### Crystals that contain nitrogen compared by band gaps

The table below gives the band gaps of 7 crystals that contain nitrogen, calculated with sX-LDA in VASP. Keep in mind that the structures were not relaxed with the same method: the relaxation was done with r2SCAN. The mean atomic mass follows from the formula of each crystal and was not calculated.

\begin{tabular}{lrrr}
\hline
crystal & structure & mean atomic mass (u) & band gap (eV) \\
\hline
TiGaN2 & P4/mmm & 36.40 & 0.00 \\
Al3InSbN3 & Pm & 44.94 & 0.00 \\
InN & R3m & 64.41 & 0.17 \\
Al3InPN3 & Pm & 33.60 & 0.18 \\
GaN & rock salt & 41.87 & 1.64 \\
AlN & R3m & 20.49 & 4.84 \\
SiBPN4 & R3 & 17.99 & 5.33 \\
\hline
\end{tabular}

Averaged over the 3 crystals that contain indium, the band gap is 0.12 eV, compared with 2.95 eV for the remaining ones. Compare mean atomic mass and band gap and you find that the higher the mean atomic mass, the smaller the band gap, in most but not all cases. The tendency does not hold everywhere. Take InN and TiGaN2: InN has the higher mean atomic mass, 64.41 u against 36.40 u, but its band gap of 0.17 eV is larger than the 0.00 eV of TiGaN2.